Below are minimum direct gaps of 7 crystals of space group Cmcm, calculated with GLLB-SC using GPAW 26.7.0. The crystal structures were relaxed beforehand with r2SCAN. Mean atomic masses come straight from the formulas, not from the calculations.

```
crystal,mean atomic mass (u),minimum direct gap (eV)
InBr,97.4,2.216
InCl,75.1,2.293
TlI,165.6,3.648
TlBr,142.1,3.802
Na2SeO4,27.0,7.006
NaBr,51.4,7.606
Al2SiO5,20.3,9.334
```

On the whole, minimum direct gap runs against mean atomic mass: where the mean atomic mass is higher, the minimum direct gap tends to be smaller. TlI and InBr go against this: TlI has the higher mean atomic mass of the two (165.6 u against 97.4 u), yet its minimum direct gap is larger, 3.648 eV against 2.216 eV. TlBr and InCl are another exception. TlBr has the higher mean atomic mass (142.1 u against 75.1 u), yet its minimum direct gap is larger, at 3.802 eV compared with 2.293 eV. At the top of the range in minimum direct gap stands Al2SiO5 with 9.334 eV. At the bottom stands InBr with 2.216 eV.